For 16 crystals of four elements I calculated the maximum atomic spin moment and degree of spin polarisation near the Fermi level with r2SCAN+rVV10 in VASP 6.6.1. The results are in the table that follows. Before these calculations, all structures had been relaxed with PBE+D3(BJ).

```
crystal             max. spin moment of an atom (μB)  degree of spin polarisation (%)
NbFeAs2Cl2 (P-6m2)                             2.206                             18.2
VBiAs2Cl2 (Pm)                                 2.011                             39.9
VPtTe2Se2 (P2/m)                               1.753                             37.6
VPtSe2S2 (C2/m)                                1.441                             58.6
VSnSe3S (P3m1)                                 1.440                             75.9
HfVSe3S (P3m1)                                 1.384                             77.6
VSn2Se3S3 (Cm)                                 1.294                             70.0
VSbAs2I2 (P-6m2)                               1.176                             35.9
VMoTe3S (P3m1)                                 1.132                             43.3
TiVSeS3 (P3m1)                                 1.042                             24.1
ReWSe3S (P3m1)                                 0.842                             70.5
ReWSe2S2 (P-6m2)                               0.723                             62.2
TaReSeS3 (P3m1)                                0.596                             35.0
TaReSe2S2 (P3m1)                               0.556                             21.4
TiMoTeS3 (P3m1)                                0.488                             62.5
TiMoTe2S2 (P-6m2)                              0.222                             40.3
```

Degree of spin polarisation near the Fermi level and maximum atomic spin moment do not appear to be related in any obvious way here. Taking only the 12 crystals that contain sulfur, I get a mean maximum atomic spin moment of 0.930 μB, compared with 1.786 μB for all other entries.